Computed lattice parameter a, density of states near the Fermi level, density and Fermi velocity in crystals of the WC type

For 6 crystals of the WC type, we collect here the lattice parameter a, density of states near the Fermi level, density and Fermi velocity as obtained from PBEsol calculations carried out in SIESTA 5.4.2.

```
crystal   a (Å)  DOS within 0.2 eV of the Fermi level (states/eV per atom)  density (g/cm³)  mean Fermi velocity (×10⁵ m/s)
GaN      2.9639                                                        0.3             6.82                           4.937
WP       3.2203                                                        0.4            12.41                           6.931
AlNi     2.7250                                                        0.4             5.81                           6.238
InP      3.8114                                                        0.5             5.63                           8.827
FeCu     2.4741                                                        0.8             8.83                           3.863
NiPd     2.6519                                                        1.9            10.75                           2.184
```

On the whole, the Fermi velocity is higher where the lattice parameter a is larger, although the trend is not strict. Not every pair follows this pattern. Although GaN has a larger lattice parameter a than AlNi, 2.9639 Å versus 2.7250 Å, its Fermi velocity of 4.937 ×10⁵ m/s is lower than that of AlNi, which is 6.238 ×10⁵ m/s. Among these crystals, InP has the largest lattice parameter a, at 3.8114 Å, while FeCu has the smallest, at 2.4741 Å.